Using SevenNet-0 in SevenNet, we computed the lattice parameter a and density of 16 crystals with the rock-salt structure. The table summarizes these results.

| crystal | a (Å) | density (g/cm³) |
|---|---|---|
| NdO | 5.051 | 8.258 |
| LaBi | 6.648 | 7.866 |
| CuO | 4.237 | 6.945 |
| CdTe | 6.143 | 6.878 |
| InSb | 6.134 | 6.808 |
| CeSb | 6.373 | 6.720 |
| YSe | 5.781 | 5.772 |
| CuCl | 5.107 | 4.937 |
| SrO | 5.208 | 4.871 |
| SrTe | 6.728 | 4.694 |
| SrSe | 6.302 | 4.420 |
| MnS | 5.127 | 4.289 |
| SrS | 6.065 | 3.564 |
| LiBr | 5.531 | 3.409 |
| CsCl | 6.994 | 3.268 |
| LiCl | 5.137 | 2.077 |

The density reaches its maximum of 8.258 g/cm³ for NdO. Its minimum, 2.077 g/cm³, belongs to LiCl. No systematic dependence of the lattice parameter a on the density appears in these data. Along the series SrO 4.871 g/cm³, SrS 3.564 g/cm³, SrSe 4.420 g/cm³, SrTe 4.694 g/cm³, one element moves down its group. The density does not change in one direction throughout.